For this report, the density and volume per atom of 16 crystals of space group Immm were calculated with PBE using VASP, and the results are collected in the following table. The mean atomic mass in the table is not a result of the calculations, since it follows directly from the chemical formula.

| crystal | mean atomic mass (u) | density (g/cm³) | volume per atom (Å³) |
|---|---|---|---|
| BeAu2S2 | 93.4 | 9.5 | 16.3 |
| SnO2 | 50.2 | 7.3 | 11.4 |
| ZrNb2B4 | 45.8 | 6.9 | 11.0 |
| ScGa2N3 | 37.7 | 6.0 | 10.4 |
| Sb2As2C | 81.1 | 6.0 | 22.5 |
| FeO | 35.9 | 6.0 | 10.0 |
| GeSn2Se3 | 91.2 | 5.8 | 26.1 |
| AlGa2As3 | 65.2 | 4.8 | 22.8 |
| ScGa5S | 60.8 | 3.6 | 27.9 |
| MgCdSeS2 | 56.0 | 3.2 | 29.2 |
| B | 10.8 | 2.7 | 6.7 |
| KBr | 59.5 | 2.6 | 37.9 |
| Mg2Be | 19.2 | 1.7 | 18.6 |
| MgH2 | 8.8 | 1.6 | 8.9 |
| CaBe2 | 19.4 | 1.4 | 23.4 |
| Li2H3 | 3.4 | 0.8 | 7.1 |

The mean atomic mass and the volume per atom appear to be linked, since a higher mean atomic mass generally comes with a larger volume per atom in this set. Not all crystals fit this pattern, as the case of BeAu2S2 and MgCdSeS2 shows: the mean atomic mass of BeAu2S2 is higher (93.4 u against 56.0 u), while its volume per atom is smaller (16.3 Å³ against 29.2 Å³). Another case that goes against the trend involves SnO2 and CaBe2, where the mean atomic mass of SnO2 (50.2 u) is higher than that of CaBe2 (19.4 u), while the volume per atom of SnO2, at 11.4 Å³, is smaller than that of CaBe2, at 23.4 Å³. Of all the crystals in the table, KBr has the largest volume per atom at 37.9 Å³, while B has the smallest volume per atom at 6.7 Å³. With PBE, the volumes generally come out slightly larger than measured, and the densities correspondingly slightly lower.